**Table of maximum atomic spin moment, degree of spin polarisation near the Fermi level and density of states near the Fermi level: crystals of two elements**

Below are maximum atomic spin moment, degree of spin polarisation near the Fermi level and density of states near the Fermi level for 9 crystals of two elements. The values come from rSCAN calculations run in VASP. All crystals were relaxed with r2SCAN first.

```
crystal  structure  max. spin moment of an atom (μB)  degree of spin polarisation (%)  DOS within 0.2 eV of the Fermi level (states/eV per atom)
V3Ge      P6_3/mmc                              0.33                            28.15                                                      0.843
V3Si      P6_3/mmc                              0.33                            22.87                                                      0.817
Ni7Sb        Fm-3m                              0.85                            65.17                                                      1.150
VO2       P4_2/mnm                              1.12                           100.00                                                      0.459
Co2Ni    CdI2 type                              1.84                            69.77                                                      0.872
Mn2C        I4/mcm                              2.69                            16.82                                                      0.584
MnAs     NiAs type                              3.75                            12.01                                                      0.412
MnSb     NiAs type                              3.84                             3.60                                                      0.407
MnBi     NiAs type                              4.05                            17.97                                                      0.365
```

Mostly, the density of states near the Fermi level is lower in crystals whose maximum atomic spin moment is larger. Co2Ni and V3Si go against this. Co2Ni has the larger maximum atomic spin moment (1.84 μB against 0.33 μB), yet its density of states near the Fermi level is higher: 0.872 states/eV per atom against 0.817 states/eV per atom. Down the group the maximum atomic spin moment climbs without a break: MnAs 3.75 μB, MnSb 3.84 μB, MnBi 4.05 μB.